The values in the following table are the minimum direct gaps of 9 crystals that contain silicon. I obtained them from HSE06@PBE calculations carried out in GPAW. Before these calculations I relaxed the crystal structures with a different method, rev-vdW-DF2. Of the quantities listed, only the mean atomic mass is not a calculated value, because it is given by the formula.

| crystal | structure | minimum direct gap (eV) | mean atomic mass (u) |
|---|---|---|---|
| SiC | wurtzite | 5.054 | 20.0 |
| MgSiF6 | P4/mmm | 4.528 | 20.8 |
| WSiAs2O8 | Pm | 3.785 | 40.8 |
| MoSiAs2O8 | Pm | 3.238 | 33.5 |
| MoSiH4N2 | Amm2 | 2.887 | 19.5 |
| GeSiC2 | P-3m1 | 2.345 | 31.2 |
| SiSnSe2F2 | Pmn2_1 | 2.151 | 57.1 |
| SiSnC2 | P-3m1 | 1.712 | 42.7 |
| SiPbP2 | R3m | 1.500 | 74.3 |

On the whole, the mean atomic mass is lower where the minimum direct gap is larger. MgSiF6 has a larger minimum direct gap than MoSiH4N2 (4.528 eV against 2.887 eV), yet its mean atomic mass is higher: 20.8 u against 19.5 u. The largest minimum direct gap in the table belongs to SiC (5.054 eV), the smallest to SiPbP2 (1.500 eV).